This table holds the Young's modulus, elastic constant C33 and elastic constant C44 of 8 crystals that contain sodium, calculated with PET-OMAD-S+D3(BJ) in UPET 0.3.1.

| crystal | structure | Young's modulus (GPa) | C33 (GPa) | C44 (GPa) |
|---|---|---|---|---|
| NaLiCl2 | P4/mmm | 52 | 73.48 | 17 |
| NaCdP | P6_3mc | 47 | 33.92 | 8 |
| NaTaO3 | P4/mbm | 270 | 498.63 | 84 |
| BaNa2S2 | P-3m1 | 54 | 59.83 | 25 |
| NaInCd2Se4 | I-42m | 24 | 46.25 | 12 |
| NaVSeS | P-6m2 | 130 | 151.21 | 50 |
| NaAlSi2N4 | I-4 | 203 | 190.42 | 126 |
| NaTaSeS | P-6m2 | 131 | 141.67 | 51 |

Sorting by Young's modulus roughly sorts by elastic constant C33 too, since higher Young's moduli tend to come with higher elastic constants C33. I note NaCdP against NaInCd2Se4 as an exception: the Young's modulus is 47 GPa vs. 24 GPa, so the Young's modulus of NaCdP is higher, while its elastic constant C33, 33.92 GPa, is lower than the 46.25 GPa I get for NaInCd2Se4. Of all entries, NaTaO3 comes out with the highest elastic constant C33 (498.63 GPa). The lowest elastic constant C33 is that of NaCdP, at 33.92 GPa.